Calculated mean nearest-neighbour distance, density of states near the Fermi level and density across crystals of space group P-3m1

We computed mean nearest-neighbour distance, density of states near the Fermi level and density with LDA in CP2K for 20 crystals of space group P-3m1, and the table gives the results. The mean atomic mass column is not a result of the calculations but follows from the formula.

| crystal | mean atomic mass (u) | mean nearest-neighbour distance (Å) | DOS within 0.2 eV of the Fermi level (states/eV per atom) | density (g/cm³) |
|---|---|---|---|---|
| Ag3Sb | 111 | 2.853 | 0.31 | 9.8 |
| InAg | 111 | 2.845 | 0.33 | 9.3 |
| Ga3Ni2 | 65 | 2.393 | 0.27 | 8.2 |
| ZnPb2Te2S | 128 | 2.876 | 0.05 | 8.1 |
| Bi2SbTe2S | 138 | 3.028 | 0.55 | 8.0 |
| AlCo2Ge2 | 58 | 2.348 | 0.36 | 7.5 |
| MnMoP2 | 53 | 2.313 | 0.47 | 6.9 |
| Al2SnPbO6 | 48 | 1.933 | 0.21 | 6.8 |
| ZrCu2P2 | 56 | 2.335 | 0.14 | 6.3 |
| ZrTeSe | 99 | 2.724 | 0.24 | 6.3 |
| Ga2PN | 46 | 2.269 | 0.31 | 6.0 |
| Ga2Ge2Se5 | 76 | 2.602 | 0.23 | 6.0 |
| TiTeSe | 85 | 2.601 | 0.50 | 6.0 |
| AlCo2Si2 | 40 | 2.257 | 0.28 | 5.7 |
| GaCBr | 54 | 2.047 | 0.14 | 5.5 |
| LaAl2Ge2 | 68 | 2.635 | 0.35 | 5.2 |
| AlSb2P3 | 61 | 2.649 | 0.35 | 5.2 |
| Al2Cu | 39 | 2.514 | 0.23 | 4.7 |
| Si2Sn | 58 | 2.432 | 0.23 | 4.2 |
| TiAl2 | 34 | 2.784 | 0.89 | 3.6 |

Of all entries, Bi2SbTe2S has the largest mean nearest-neighbour distance, at 3.028 Å, and Al2SnPbO6 the smallest, at 1.933 Å. On the whole, the mean atomic mass follows the mean nearest-neighbour distance: a crystal with a larger mean nearest-neighbour distance usually has a higher mean atomic mass. The tendency does not hold for TiAl2 and AlCo2Ge2. The mean nearest-neighbour distance is 2.784 Å for TiAl2 and 2.348 Å for AlCo2Ge2, while the mean atomic mass is 34 u and 58 u respectively, so the mean atomic mass of TiAl2 is lower. Likewise, when we compare Al2Cu with GaCBr, we see a larger mean nearest-neighbour distance for Al2Cu (2.514 Å vs. 2.047 Å) together with a lower mean atomic mass (39 u vs. 54 u).